**Shear modulus and density of states near the Fermi level across crystals that contain cadmium**

The table lists the shear modulus and density of states near the Fermi level of 7 crystals that contain cadmium, all calculated with rev-vdW-DF2 in VASP.

```
crystal	structure	shear modulus (GPa)	DOS within 0.2 eV of the Fermi level (states/eV per atom)
Cd3Te2Se	P-3m1	22.25	0.423
CdSe	NiAs type	12.06	0.068
CdSe	rock salt	29.43	0.346
Cd2TeSe	P4/mmm	25.09	0.337
CdFeO2	P4/mmm	45.06	0.556
CdO	rock salt	48.28	0.259
MgCdO2	P4/nmm	65.35	0.125
```

Sorting the crystals by density of states near the Fermi level gives no recognizable pattern in the shear modulus. At the top of the density of states near the Fermi level range stands CdFeO2 with 0.556 states/eV per atom. At the bottom stands CdSe (NiAs type) with 0.068 states/eV per atom.